### Table of density and volume per atom: crystals of space group P-62m that contain nitrogen

Calculated with PBE in VASP, the density and volume per atom of 14 crystals of space group P-62m that contain nitrogen are listed here. Mean atomic mass needs no calculation and is derived from the formula.

```
crystal   mean atomic mass (u)  density (g/cm³)  volume per atom (Å³)
Mg3Sn2N2                  48.3             3.20                  25.1
W3N2                     115.9            13.16                  14.6
TiZn3N3                   40.9             3.19                  21.2
LaAl3N2                   41.3             3.90                  17.6
Al2InN3                   35.1             5.35                  10.9
TaN                       97.5            14.03                  11.5
Ta3N                     139.2            13.00                  17.8
ScAl2N3                   23.5             2.39                  16.3
Mg2Si3N3                  21.9             2.96                  12.3
Nb8N                      84.1             8.32                  16.8
P3N2                      24.2             3.40                  11.8
Al2GaN3                   27.6             2.96                  15.5
Al5N                      24.8             2.77                  14.9
TiW2N3                    76.3            12.56                  10.1
```

The highest density is that of TaN, at 14.03 g/cm³, and the lowest is that of ScAl2N3, at 2.39 g/cm³. Where the density is higher, the mean atomic mass is mostly higher too. Al2InN3 and Mg3Sn2N2 go against this tendency. The density of Al2InN3 is 5.35 g/cm³ and that of Mg3Sn2N2 is 3.20 g/cm³, but the mean atomic mass of Al2InN3, 35.1 u, is lower than that of Mg3Sn2N2, 48.3 u. Mg3Sn2N2 is less dense than Al2InN3 despite heavier atoms. Its atoms take up more room, at 25.1 Å³ against 10.9 Å³ per atom, and that accounts for the difference. Mean density: 3.47 g/cm³ for the 5 crystals that contain aluminium, 8.20 g/cm³ for the others.